# Crystals that contain iridium compared by density, mean nearest-neighbour distance and formation energy

Take 7 crystals that contain iridium. Their density, mean nearest-neighbour distance and formation energy, as listed below, were obtained from PET-OMat-S calculations in UPET 0.3.1. The mean atomic mass needs no calculation of this kind. You can read it off the formula.

| crystal | structure | density (g/cm³) | mean nearest-neighbour distance (Å) | mean atomic mass (u) | formation energy (eV/atom) |
|---|---|---|---|---|---|
| CuIr2S4 | spinel | 7.84 | 2.341 | 82.3 | −0.3757 |
| IrRu2 | I4/mcm | 14.40 | 2.394 | 131.5 | 0.3613 |
| Al5Cu4Ir3 | Cmm2 | 9.54 | 2.433 | 80.5 | −0.1546 |
| TiCoIr2 | P4mm | 14.36 | 2.526 | 122.8 | −0.2240 |
| Pd3Ir2 | Immm | 15.70 | 2.707 | 140.7 | 0.1406 |
| RhIr3 | C2/m | 19.62 | 2.717 | 169.9 | −0.0206 |
| YScIr4 | F-43m | 14.24 | 2.799 | 150.5 | −0.7773 |

IrRu2 has the highest formation energy here, 0.3613 eV/atom. YScIr4 has the lowest, −0.7773 eV/atom. Now compare the density with the formation energy. Crystals whose density is higher mostly have a higher formation energy too. This is a tendency, not a strict rule. Not every pair follows this. For RhIr3, the density is 19.62 g/cm³, above the 14.40 g/cm³ of IrRu2. But the formation energy of RhIr3 is −0.0206 eV/atom, which is lower than the 0.3613 eV/atom of IrRu2.